Below are maximum atomic spin moment, maximum gap near the Fermi level and substitution energy of 10 vanadium-doped crystals, calculated with PBEsol using GPAW.

```json
[
  {"crystal": "TiSiC2", "crystal structure": "P3m1", "defect": "V-doped, cell of 36 atoms", "max. spin moment of an atom (μB)": 0.1, "max. gap near the Fermi level (eV)": 0.607, "substitution energy (eV)": 0.564},
  {"crystal": "BaTiO3", "crystal structure": "R3m", "defect": "V-doped, cell of 35 atoms", "max. spin moment of an atom (μB)": 0.7, "max. gap near the Fermi level (eV)": 1.702, "substitution energy (eV)": 2.559},
  {"crystal": "Si2GeN4", "crystal structure": "P2_1/m", "defect": "V-doped, cell of 28 atoms", "max. spin moment of an atom (μB)": 0.9, "max. gap near the Fermi level (eV)": 1.562, "substitution energy (eV)": 1.872},
  {"crystal": "TiSi2O6", "crystal structure": "C2", "defect": "V-doped, cell of 36 atoms", "max. spin moment of an atom (μB)": 0.9, "max. gap near the Fermi level (eV)": 3.153, "substitution energy (eV)": 2.868},
  {"crystal": "Zr2HfTiO8", "crystal structure": "I-4", "defect": "V-doped, cell of 48 atoms", "max. spin moment of an atom (μB)": 0.9, "max. gap near the Fermi level (eV)": 2.338, "substitution energy (eV)": 2.651},
  {"crystal": "HfGeO4", "crystal structure": "Pmn2_1", "defect": "V-doped, cell of 24 atoms", "max. spin moment of an atom (μB)": 0.9, "max. gap near the Fermi level (eV)": 1.095, "substitution energy (eV)": 3.584},
  {"crystal": "SiGeO4", "crystal structure": "Cmmm", "defect": "V-doped, cell of 24 atoms", "max. spin moment of an atom (μB)": 1.0, "max. gap near the Fermi level (eV)": 0.687, "substitution energy (eV)": 1.199},
  {"crystal": "RbKTiCl6", "crystal structure": "F-43m", "defect": "V-doped, cell of 36 atoms", "max. spin moment of an atom (μB)": 1.0, "max. gap near the Fermi level (eV)": 1.175, "substitution energy (eV)": 2.432},
  {"crystal": "CsRbSCl6", "crystal structure": "F-43m", "defect": "V-doped, cell of 36 atoms", "max. spin moment of an atom (μB)": 1.0, "max. gap near the Fermi level (eV)": 1.013, "substitution energy (eV)": -4.556},
  {"crystal": "TiPtSn", "crystal structure": "half-Heusler", "defect": "V-doped, cell of 24 atoms", "max. spin moment of an atom (μB)": 1.3, "max. gap near the Fermi level (eV)": 0.451, "substitution energy (eV)": 1.827}
]
```

Where the substitution energy is higher, the maximum gap near the Fermi level is mostly larger as well. One exception is V-doped HfGeO4. Its substitution energy is higher than that of V-doped BaTiO3 (3.584 eV vs 2.559 eV), but its maximum gap near the Fermi level is smaller (1.095 eV vs 1.702 eV). V-doped CsRbSCl6 and V-doped TiPtSn go against the trend too. The substitution energy is higher for V-doped TiPtSn (1.827 eV against −4.556 eV), but the maximum gap near the Fermi level of V-doped TiPtSn is smaller (0.451 eV against 1.013 eV). Split the table: the 5 crystals that contain oxygen average 2.572 eV in substitution energy, the others 0.428 eV. At 3.584 eV, the substitution energy of V-doped HfGeO4 is the highest here. The substitution energy of V-doped CsRbSCl6, −4.556 eV, is the lowest.